The following table contains calculated values: the band gaps of 6 crystals of space group Fd-3m, obtained with r2SCAN in GPAW. All structures were first relaxed with PBE, and the calculations were then performed on them. The column with the mean atomic mass requires no calculation, since it is determined by the formula alone.

```
crystal  mean atomic mass (u)  band gap (eV)
SiO2                    20.03          6.024
CO2                     14.67          4.111
GeO2                    34.88          3.252
CsAlS2                  56.00          2.350
SnO2                    50.24          2.147
NbVC2                   41.97          0.000
```

The band gap ranges from 0.000 eV for NbVC2 to 6.024 eV for SiO2. A tendency can be seen in the table: a higher mean atomic mass mostly comes with a smaller band gap. Not every pair follows this pattern. For CsAlS2 the mean atomic mass is 56.00 u and for NbVC2 it is 41.97 u, so CsAlS2 has the higher mean atomic mass, yet the band gap of CsAlS2, 2.350 eV, is larger than the 0.000 eV of NbVC2. Along CO2 4.111 eV, SiO2 6.024 eV, GeO2 3.252 eV, SnO2 2.147 eV, where one element descends its group, the band gap does not move steadily up or down.